Results on mean nearest-neighbour distance and band gap for crystals of space group P2_1/c that contain oxygen

Calculations with PBE in the unnamed code have now been completed for 14 crystals of space group P2_1/c that contain oxygen, and the table presents the resulting mean nearest-neighbour distance and band gap. With PBE, calculated band gaps usually fall below the measured values.

| crystal | mean nearest-neighbour distance (Å) | band gap (eV) |
|---|---|---|
| NbRuO4 | 1.9923 | 0.000 |
| HfNbO4 | 2.0596 | 0.000 |
| IrWO4 | 1.9721 | 0.000 |
| Y2TiNiO6 | 2.0351 | 1.220 |
| TiGeO4 | 1.9198 | 1.500 |
| ScAl2InO6 | 1.8510 | 1.938 |
| TaNO | 2.0338 | 1.956 |
| TiO2 | 1.9072 | 2.361 |
| TiSe2O6 | 1.7458 | 2.518 |
| SiGeO4 | 1.7960 | 2.670 |
| SnSe2O6 | 1.7669 | 3.046 |
| GeSe2O6 | 1.7508 | 3.189 |
| Y2Si2O7 | 1.7546 | 4.994 |
| RbPH2O4 | 1.4648 | 5.162 |

A larger mean nearest-neighbour distance is, for the most part, accompanied by a smaller band gap. The comparison of Y2TiNiO6 with NbRuO4 runs against this tendency. Although the mean nearest-neighbour distance of Y2TiNiO6 is larger, at 2.0351 Å compared with 1.9923 Å, its band gap of 1.220 eV is larger than the 0.000 eV of NbRuO4. TiSe2O6 and Y2Si2O7 have nearly the same mean nearest-neighbour distance (1.7458 Å and 1.7546 Å) but clearly different values of band gap (2.518 eV and 4.994 eV).